### Calculated mean nearest-neighbour distance and layer spacing across sheets that contain arsenic

The table lists the mean nearest-neighbour distance and layer spacing of 7 sheets that contain arsenic, which we calculate with SevenNet-l3i5+D3(BJ) in SevenNet 0.13.0.

| crystal | form | mean nearest-neighbour distance (Å) | layer spacing (Å) |
|---|---|---|---|
| BiAsTeSe2 | 3 layers | 2.8098 | 9.30 |
| As2Te3 | 2 layers | 2.7340 | 6.99 |
| Cd2AsBr | parallel, Cd over Cd | 2.6413 | 6.78 |
| GeAs | 2 layers | 2.4667 | 6.44 |
| AsPO4 | 2 layers | 1.5947 | 4.08 |
| As2Se3 | 4 layers | 2.5300 | 6.62 |
| SbAsP2 | 2 layers | 2.4280 | 5.38 |

No crystal changes its place when we sort by the mean nearest-neighbour distance instead of the layer spacing. Of all entries, BiAsTeSe2 has the largest mean nearest-neighbour distance, at 2.8098 Å, and AsPO4 has the smallest, at 1.5947 Å.